For 9 crystals that contain copper we calculated the net spin moments per atom with revPBE in Quantum ESPRESSO, and the table collects the results. These calculations use structures that were relaxed with a different method, PBEsol. The mean atomic mass is not a calculated result. It follows directly from the formula.

```json
[
  {"crystal": "CoNiCu", "structure": "Imm2", "net moment per atom (μB)": 0.770, "mean atomic mass (u)": 60.4},
  {"crystal": "CoCu2Pt", "structure": "Pmmm", "net moment per atom (μB)": 0.528, "mean atomic mass (u)": 95.3},
  {"crystal": "Cr4FeCuS8", "structure": "F-43m", "net moment per atom (μB)": 0.507, "mean atomic mass (u)": 41.7},
  {"crystal": "Sr2CrCuO4", "structure": "P4/mmm", "net moment per atom (μB)": 0.470, "mean atomic mass (u)": 44.3},
  {"crystal": "NiCuSn2O6", "structure": "R3", "net moment per atom (μB)": 0.300, "mean atomic mass (u)": 45.6},
  {"crystal": "CrCuSn2O6", "structure": "R3", "net moment per atom (μB)": 0.299, "mean atomic mass (u)": 44.9},
  {"crystal": "CdCuSn2O6", "structure": "R3", "net moment per atom (μB)": 0.100, "mean atomic mass (u)": 50.9},
  {"crystal": "HfCdCuSnO6", "structure": "R3", "net moment per atom (μB)": 0.100, "mean atomic mass (u)": 56.9},
  {"crystal": "In2CuSnO6", "structure": "P-6m2", "net moment per atom (μB)": 0.092, "mean atomic mass (u)": 50.8}
]
```

If you scan the net spin moment per atom column, the top value belongs to CoNiCu with 0.770 μB and the bottom value to In2CuSnO6 with 0.092 μB. Knowing the net spin moment per atom of a crystal here doesn't let you guess its mean atomic mass. There is no clear pattern between them. If we split the table, the 5 crystals that contain tin average 0.178 μB in net spin moment per atom, and the others average 0.569 μB.